The table lists volume per atom, density, shear modulus and band gap for 7 crystals of three elements. All values were calculated with r2SCAN in GPAW 26.7.0.

```
crystal	volume per atom (Å³)	density (g/cm³)	shear modulus (GPa)	band gap (eV)
Li2TlPb (Heusler)	21.4	8.3	12	0.000
CsLiBr2 (P4/nmm)	33.6	3.7	7	4.968
KPbBr3 (cubic perovskite)	41.4	3.9	8	1.967
MnPd2Sb (Heusler)	16.8	9.6	16	0.000
Pb2SeS (R-3m)	27.9	7.8	31	0.617
TlPbI3 (cubic perovskite)	49.5	5.3	7	1.579
Na3LiBr4 (Pm-3m)	25.2	3.3	15	5.105
```

Crystals with a higher shear modulus mostly have a smaller volume per atom. Compare Pb2SeS and Li2TlPb. The shear modulus is higher for Pb2SeS (31 GPa) than for Li2TlPb (12 GPa). The volume per atom is larger for Pb2SeS (27.9 Å³) than for Li2TlPb (21.4 Å³).